The Young's modulus, mean nearest-neighbour distance, bulk modulus and density of crystals that contain sulfur

Here we collect 10 crystals that contain sulfur and list their Young's modulus, mean nearest-neighbour distance, bulk modulus and density. All values were calculated with PET-OMat-S, using UPET.

```json
[
  {"crystal": "Cd2Hg2SeS3", "structure": "Pmm2", "Young's modulus (GPa)": 44, "mean nearest-neighbour distance (Å)": 2.5951, "bulk modulus (GPa)": 48.86, "density (g/cm³)": 6.05},
  {"crystal": "Na2GePbS4", "structure": "C2/m", "Young's modulus (GPa)": 45, "mean nearest-neighbour distance (Å)": 2.6209, "bulk modulus (GPa)": 24.05, "density (g/cm³)": 4.19},
  {"crystal": "Li2S", "structure": "Pnma", "Young's modulus (GPa)": 48, "mean nearest-neighbour distance (Å)": 2.4275, "bulk modulus (GPa)": 39.77, "density (g/cm³)": 1.76},
  {"crystal": "MgMnS2", "structure": "C2/m", "Young's modulus (GPa)": 93, "mean nearest-neighbour distance (Å)": 2.6055, "bulk modulus (GPa)": 73.40, "density (g/cm³)": 3.34},
  {"crystal": "Al2Cu2Se3S", "structure": "C2", "Young's modulus (GPa)": 79, "mean nearest-neighbour distance (Å)": 2.3407, "bulk modulus (GPa)": 68.59, "density (g/cm³)": 4.40},
  {"crystal": "FeCoSb2PS", "structure": "Pm", "Young's modulus (GPa)": 170, "mean nearest-neighbour distance (Å)": 2.3490, "bulk modulus (GPa)": 110.19, "density (g/cm³)": 6.87},
  {"crystal": "Sn3PbS4", "structure": "Pm-3m", "Young's modulus (GPa)": 66, "mean nearest-neighbour distance (Å)": 2.9453, "bulk modulus (GPa)": 54.85, "density (g/cm³)": 5.62},
  {"crystal": "Ca3Se2S", "structure": "P-6m2", "Young's modulus (GPa)": 75, "mean nearest-neighbour distance (Å)": 2.9415, "bulk modulus (GPa)": 49.09, "density (g/cm³)": 3.34},
  {"crystal": "CaSnS2", "structure": "Cmmm", "Young's modulus (GPa)": 77, "mean nearest-neighbour distance (Å)": 2.8929, "bulk modulus (GPa)": 54.65, "density (g/cm³)": 3.80},
  {"crystal": "ZnCu2PbS4", "structure": "Pmn2_1", "Young's modulus (GPa)": 61, "mean nearest-neighbour distance (Å)": 2.3512, "bulk modulus (GPa)": 63.12, "density (g/cm³)": 5.18}
]
```

- You will see that bulk modulus and Young's modulus tend to rise together: where the bulk modulus is higher, the Young's modulus is mostly higher as well.
- The tendency does not hold everywhere. Take ZnCu2PbS4 and Ca3Se2S: ZnCu2PbS4 has the higher bulk modulus, 63.12 GPa against 49.09 GPa, but its Young's modulus of 61 GPa is lower than the 75 GPa of Ca3Se2S.
- The Young's modulus runs from 44 GPa for Cd2Hg2SeS3 up to 170 GPa for FeCoSb2PS.